## Table of band gaps for crystals of space group I-4m2

For 14 crystals of space group I-4m2, I computed the band gaps with VASP at the HSE06 level, and the results are collected in the following table. The crystal structures were relaxed beforehand with a different method, PBEsol. I obtained the mean atomic mass from the formula, not from the calculations.

| crystal | band gap (eV) | mean atomic mass (u) |
|---|---|---|
| LaTaSi2O8 | 4.6 | 42 |
| Sc2Al4GaBN8 | 3.9 | 24 |
| Be4CdS5 | 3.8 | 31 |
| Al5In2As7 | 1.9 | 64 |
| Al3SbP2 | 1.7 | 44 |
| Zn2Cd3TeS4 | 1.4 | 72 |
| Cd3Hg2S5 | 1.4 | 90 |
| Al2InSb2As | 1.1 | 81 |
| AlIn2Sb3 | 1.0 | 104 |
| SiGe5 | 1.0 | 65 |
| MgPb4Te3Se2 | 0.9 | 139 |
| Al2BSb2As | 0.8 | 64 |
| Be2Hg3Se4S | 0.6 | 97 |
| SrNiWAs2 | 0.0 | 96 |

- The table shows a general trend of lower mean atomic masses in crystals with larger band gaps.
- Cd3Hg2S5 does not fit this tendency: its band gap is larger than that of Al2BSb2As (1.4 eV against 0.8 eV), yet its mean atomic mass is higher (90 u against 64 u).
- LaTaSi2O8 has the largest band gap in the table, at 4.6 eV, while SrNiWAs2 has the smallest, at 0.0 eV.